**Table of density and volume per atom for crystals of three elements**

Here the calculated density and volume per atom are shown for 10 crystals of three elements. The values come from LDA calculations carried out in SIESTA 5.4.2.

| crystal | density (g/cm³) | volume per atom (Å³) |
|---|---|---|
| YBiCl6 (P4/mmm) | 2.914 | 36.4 |
| Ga4InSb5 (Cm) | 5.696 | 29.2 |
| LiSbTe2 (Pnnm) | 5.732 | 27.8 |
| NbMo3Te8 (P-6m2) | 7.840 | 24.7 |
| RhAsSe3 (C2/m) | 6.262 | 22.0 |
| NbGe2Sb (R3m) | 7.409 | 20.2 |
| SrPd2Ge2 (I4/mmm) | 7.766 | 19.1 |
| TaReS4 (P-6m2) | 7.935 | 17.3 |
| NbRuN (P4/nmm) | 9.387 | 12.3 |
| ZnRh2O4 (spinel) | 7.442 | 10.7 |

In this table, a higher density mostly goes along with a smaller volume per atom. This does not hold for NbMo3Te8 and NbGe2Sb. Although NbMo3Te8 has the higher density of the two (7.840 g/cm³ against 7.409 g/cm³), its volume per atom is larger, at 24.7 Å³ against 20.2 Å³. With a mean atomic mass of 116.80 u against 89.98 u for NbGe2Sb, the atoms of NbMo3Te8 are heavier on average. This is why NbMo3Te8 is the denser of the two even though its volume per atom is larger, since density is the mean atomic mass divided by the volume per atom.